For 9 crystals of space group P2/m that contain nitrogen, the table gives the lattice parameter b, minimum direct gap and lattice parameter a as calculated with r2SCAN. The calculations were run in VASP. The mean atomic mass needs no calculation of this kind, since it follows from the formula of each crystal.

<table>
<tr><th>crystal</th><th>mean atomic mass (u)</th><th>b (Å)</th><th>minimum direct gap (eV)</th><th>a (Å)</th></tr>
<tr><td>Al5InN6</td><td>27.8</td><td>2.934</td><td>4.4</td><td>5.105</td></tr>
<tr><td>Sc2AlGa3N6</td><td>34.2</td><td>3.056</td><td>1.9</td><td>5.247</td></tr>
<tr><td>Sc2GaInN4</td><td>41.3</td><td>3.202</td><td>2.2</td><td>5.414</td></tr>
<tr><td>Sc3AlN4</td><td>27.2</td><td>3.117</td><td>0.6</td><td>5.417</td></tr>
<tr><td>YGa2InN4</td><td>49.9</td><td>3.243</td><td>0.7</td><td>5.465</td></tr>
<tr><td>YSc2InN4</td><td>43.7</td><td>3.297</td><td>1.2</td><td>5.666</td></tr>
<tr><td>Y3Sc2GaN6</td><td>42.5</td><td>3.300</td><td>0.8</td><td>5.810</td></tr>
<tr><td>Y6ScAlN8</td><td>44.8</td><td>3.364</td><td>0.6</td><td>5.856</td></tr>
<tr><td>Y2ScBN4</td><td>36.2</td><td>3.047</td><td>0.7</td><td>5.926</td></tr>
</table>

The lattice parameter a and the minimum direct gap mostly move in opposite directions here: when the lattice parameter a is larger, the minimum direct gap tends to be smaller. This does not hold for Y3Sc2GaN6 and Sc3AlN4. Although Y3Sc2GaN6 has a larger lattice parameter a, 5.810 Å against 5.417 Å, its minimum direct gap of 0.8 eV is larger than the 0.6 eV of Sc3AlN4. Although Sc2GaInN4 and Sc3AlN4 are close in lattice parameter a (5.414 Å against 5.417 Å), their minimum direct gaps are well apart, at 2.2 eV and 0.6 eV. Whether every one of these crystals can be made is not something these calculations can tell us, and a few exist only on paper.